### Calculation of formation energy, lattice parameter a and density for crystals of space group I4/m

In the table, calculated values of the formation energy, lattice parameter a and density are given for 8 crystals of space group I4/m. The calculations were performed with VASP 6.6.1 at the SCAN+rVV10 level.

```
crystal    formation energy (eV/atom)  a (Å)  density (g/cm³)
Ca2TiPtO6                     -2.7088  5.382            6.135
Sr2TiPtO6                     -2.7370  5.516            7.113
Ga2Te5                        -0.2277  7.988            5.895
Ba4MgO5                       -2.7326  8.287            5.885
Ba4CdO5                       -2.5098  8.415            6.401
Ba4CaO5                       -2.9187  8.498            5.702
Ba4SrO5                       -2.9134  8.611            5.897
Ba4PbO5                       -2.5369  8.611            6.869
```

For the crystals listed, the lattice parameter a does not follow the formation energy in any evident way. For Sr2TiPtO6 and Ba4MgO5, the formation energy is nearly identical (-2.7370 eV/atom and -2.7326 eV/atom), but the lattice parameter a differs markedly (5.516 Å and 8.287 Å).